A table of net spin moment per atom and density for crystals that contain cobalt

This table gathers net spin moment per atom and density for 10 crystals that contain cobalt. All of them came from revPBE calculations run in GPAW.

<table>
<tr><th>crystal</th><th>structure</th><th>net moment per atom (μB)</th><th>density (g/cm³)</th></tr>
<tr><td>CoNi2Sn</td><td>F-43m</td><td>0.4</td><td>9.172</td></tr>
<tr><td>InFeCo2</td><td>Heusler</td><td>1.3</td><td>8.788</td></tr>
<tr><td>CdFeCo2</td><td>Heusler</td><td>1.4</td><td>8.761</td></tr>
<tr><td>TiNbCo4</td><td>F-43m</td><td>0.2</td><td>8.207</td></tr>
<tr><td>FeCo</td><td>CsCl type</td><td>2.3</td><td>8.056</td></tr>
<tr><td>AlFeCo2</td><td>Heusler</td><td>1.3</td><td>7.029</td></tr>
<tr><td>CoSi</td><td>CsCl type</td><td>0.3</td><td>6.537</td></tr>
<tr><td>TiCo</td><td>CsCl type</td><td>0.4</td><td>6.531</td></tr>
<tr><td>MgFeCo2</td><td>Heusler</td><td>1.2</td><td>6.499</td></tr>
<tr><td>AlCo</td><td>WC type</td><td>0.4</td><td>5.672</td></tr>
</table>

There was no obvious pattern connecting the density to the net spin moment per atom in this set. CoSi and MgFeCo2 matched closely in density, with 6.537 g/cm³ and 6.499 g/cm³, while their net spin moments per atom of 0.3 μB and 1.2 μB were clearly apart.

Because revPBE usually overestimates volumes slightly, the densities it gives are usually a little low.